Below: volume per atom, band gap and density for 8 crystals of space group I-4m2, as calculated with r2SCAN-L in VASP 6.6.1. The column for mean atomic mass came from the chemical formula alone, not from any calculation.

| crystal | volume per atom (Å³) | band gap (eV) | mean atomic mass (u) | density (g/cm³) |
|---|---|---|---|---|
| Ti2SiGeO8 | 10.2 | 2.741 | 27 | 4.42 |
| Al3AsN2 | 13.6 | 0.000 | 31 | 3.73 |
| Zr2SiGeO8 | 11.4 | 4.773 | 34 | 4.98 |
| SiGeSn2O8 | 11.1 | 1.964 | 39 | 5.80 |
| Hf2SiGeO8 | 11.2 | 5.096 | 49 | 7.25 |
| Ga3AsN2 | 14.8 | 0.000 | 52 | 5.85 |
| In3AsN2 | 19.4 | 0.000 | 75 | 6.37 |
| In2CuAsSe2 | 26.2 | 0.000 | 88 | 5.56 |

The table showed a tendency for the volume per atom to be smaller in crystals whose band gap was larger. One case ran the other way: Zr2SiGeO8, with the larger band gap (4.773 eV against 1.964 eV for SiGeSn2O8), had a volume per atom of 11.4 Å³, larger than the 11.1 Å³ of SiGeSn2O8. For the 4 crystals that contain germanium, the mean band gap came to 3.643 eV. For the remaining crystals it came to 0.000 eV.